### Crystals of space group Pm-3m that contain carbon, with calculated lattice parameter a, density and formation energy

For 7 crystals of space group Pm-3m that contain carbon we calculated the lattice parameter a, density and formation energy with SevenNet-l3i5, using SevenNet 0.13.0, and collected the results in the table below. Keep in mind that the mean atomic mass is fixed by the formula alone and is not a calculated result.

```
crystal  mean atomic mass (u)   a (Å)  density (g/cm³)  formation energy (eV/atom)
Hf4C3N                  95.50  4.6176             12.9                     -1.2539
GaW3C                  126.65  4.1649             14.6                      0.2473
NdNi3C                  66.47  4.0103              8.6                     -0.0933
Mn3SnC                  59.11  3.8904              8.3                     -0.0878
Mn3GaC                  49.31  3.8263              7.3                     -0.1731
MgNi3C                  42.48  3.8121              6.4                     -0.1935
ZnFe3C                  48.99  3.7738              7.6                     -0.0725
```

- Across the table, a higher mean atomic mass tends to go with a larger lattice parameter a.
- GaW3C and Hf4C3N are an example where the tendency fails: the mean atomic mass of GaW3C is higher (126.65 u against 95.50 u), and still its lattice parameter a, 4.1649 Å, is smaller than the 4.6176 Å found for Hf4C3N.
- The lattice parameter a ranges from 3.7738 Å for ZnFe3C to 4.6176 Å for Hf4C3N.